Lattice parameter c, formation energy and volume per atom across crystals of space group P321 that contain fluorine

This table lists 6 crystals of space group P321 that contain fluorine. For each one it gives the lattice parameter c, formation energy and volume per atom. All values were calculated with PBE+U in VASP.

| crystal | c (Å) | formation energy (eV/atom) | volume per atom (Å³) |
|---|---|---|---|
| LiMnAlF6 | 4.772 | -3.454 | 11.34 |
| NaMnAlF6 | 4.889 | -3.411 | 12.50 |
| LiMnGaF6 | 4.810 | -3.039 | 11.91 |
| LiMnInF6 | 4.846 | -2.963 | 13.08 |
| AlTlCoF6 | 5.036 | -2.822 | 14.09 |
| AlCoAgF6 | 4.868 | -2.715 | 12.79 |

Now compare the volume per atom with the lattice parameter c. A larger volume per atom mostly comes with a larger lattice parameter c. But look at LiMnInF6 and NaMnAlF6. LiMnInF6 has the larger volume per atom, 13.08 Å³ against 12.50 Å³. Yet its lattice parameter c is smaller: 4.846 Å against 4.889 Å. Split the table. The 3 crystals that contain lithium have a mean lattice parameter c of 4.809 Å. The others have 4.931 Å. Take LiMnAlF6 4.772 Å, LiMnGaF6 4.810 Å, LiMnInF6 4.846 Å. One element swaps for the next one down the group. The lattice parameter c rises each time.